Worked example: maximum atomic spin moment and maximum gap near the Fermi level for point defects in crystals that contain oxygen

This exercise uses calculated data for 10 point defects in crystals that contain oxygen. The table gives maximum atomic spin moment and maximum gap near the Fermi level, obtained with WC in Quantum ESPRESSO. The crystal structures were relaxed beforehand with r2SCAN.

```
crystal,crystal structure,defect,max. spin moment of an atom (μB),max. gap near the Fermi level (eV)
CaCO3,R-3c,"Ca vacancy, cell of 39 atoms",0.09,5.0
BSbO4,I4_1/amd,25% Mo,0.53,1.5
CaAl2O4,P2_1/m,"Sc-doped, cell of 28 atoms",0.47,4.3
Li2O,antifluorite,"H-doped, cell of 48 atoms",0.01,4.8
YAlO3,Pnma,"Pb-doped, cell of 40 atoms",0.16,2.4
ZnAl2O4,spinel,"Se-doped, cell of 56 atoms",0.28,2.8
BaSrTi2O6,P4mm,16.7% N,0.54,0.8
Sc3InO6,Cm,16.7% Zn,0.20,3.2
ZrHfO4,I4_1/a,"Y-doped, cell of 24 atoms",0.11,4.2
LiGaO2,R-3m,"N-doped, cell of 28 atoms",0.53,2.7
```

The largest maximum atomic spin moment in the table belongs to BaSrTi2O6 with 16.7% N, at 0.54 μB. The smallest belongs to H-doped Li2O, at 0.01 μB. A tendency appears when we sort by the maximum atomic spin moment. As the maximum atomic spin moment becomes larger, the maximum gap near the Fermi level mostly becomes smaller.

An exception to the trend: Sc-doped CaAl2O4 has a larger maximum atomic spin moment than Pb-doped YAlO3 (0.47 μB against 0.16 μB), but a larger maximum gap near the Fermi level (4.3 eV against 2.4 eV). The maximum atomic spin moment hardly separates BaSrTi2O6 with 16.7% N from N-doped LiGaO2: 0.54 μB against 0.53 μB. The maximum gap near the Fermi level separates them clearly: 0.8 eV against 2.7 eV.